**Overview of band gaps for crystals that contain tellurium**

For 12 crystals that contain tellurium we calculated the band gaps with LDA in GPAW, and the results are in the table below. These calculations start from structures that had already been relaxed with r2SCAN. Unlike the other columns, the mean atomic mass needs no calculation beyond the formula.

| crystal | mean atomic mass (u) | band gap (eV) |
|---|---|---|
| Mg3TeSe2 (P3m1) | 59.7 | 1.440 |
| In2TeS2 (I4_1md) | 84.3 | 1.345 |
| AlInCdTe4 (I-4) | 109.2 | 1.181 |
| Ga2Te5 (I4/m) | 111.1 | 0.935 |
| Cd2Pb2TeSeS2 (Amm2) | 113.7 | 0.640 |
| ZnCd2Te3 (Imm2) | 112.2 | 0.523 |
| Zn3PbTe2Se2 (Pm) | 102.1 | 0.438 |
| Pb4Te3Se (P4/mmm) | 161.3 | 0.384 |
| Ge3Sb2Te3Se2S (Cm) | 94.0 | 0.382 |
| Ge4TeSe2S5 (Cm) | 61.4 | 0.000 |
| LaYTe2O2 (Aea2) | 85.8 | 0.000 |
| Cd4Te2SeS (Pm) | 102.0 | 0.000 |

For these crystals, knowing the mean atomic mass tells you little about the band gap. The mean atomic mass hardly differs between In2TeS2 (84.3 u) and LaYTe2O2 (85.8 u). The band gap does, though: 1.345 eV for In2TeS2, 0.000 eV for LaYTe2O2.